The following table holds calculated lattice parameter c, lattice parameter b, mean nearest-neighbour distance and density for 7 crystals of space group Cmc2_1. The calculations used HSE06+D3(BJ) and were run in the unnamed plane-wave code.

| crystal | c (Å) | b (Å) | mean nearest-neighbour distance (Å) | density (g/cm³) |
|---|---|---|---|---|
| In2O3 | 5.3454 | 13.738 | 2.09 | 7.61 |
| GaInO3 | 5.1199 | 14.681 | 1.90 | 6.33 |
| In2Se3 | 6.5814 | 19.418 | 2.59 | 5.96 |
| AlGaO3 | 4.7344 | 13.789 | 1.82 | 4.97 |
| GaInSeS2 | 6.1609 | 19.044 | 2.34 | 4.85 |
| In2S3 | 6.3133 | 18.479 | 2.46 | 4.73 |
| GaInS3 | 6.1052 | 18.792 | 2.32 | 4.34 |

No crystal here exceeds In2Se3 in mean nearest-neighbour distance, and none falls below AlGaO3. Ranking the crystals by mean nearest-neighbour distance gives exactly the ranking by lattice parameter c.